**Crystals of space group P4/mmm: computed density of states near the Fermi level and volume per atom**

For 8 crystals of space group P4/mmm, density of states near the Fermi level and volume per atom were calculated with r2SCAN in GPAW. The table sums up what came out.

| crystal | DOS within 0.2 eV of the Fermi level (states/eV per atom) | volume per atom (Å³) |
|---|---|---|
| LiPb | 0.335 | 22.254 |
| HfW | 0.908 | 18.646 |
| Al2Cu | 0.266 | 15.971 |
| TaAl5CuMo | 0.388 | 15.041 |
| Ti2CoCu | 1.234 | 13.551 |
| Ba2TiNbO6 | 0.231 | 13.348 |
| Al2RhRu | 0.344 | 13.317 |
| NiRuSi2 | 0.307 | 11.765 |

Knowing the density of states near the Fermi level of a crystal here tells you little about its volume per atom. LiPb comes out on top for volume per atom with 22.254 Å³, while NiRuSi2 sits at the bottom with 11.765 Å³.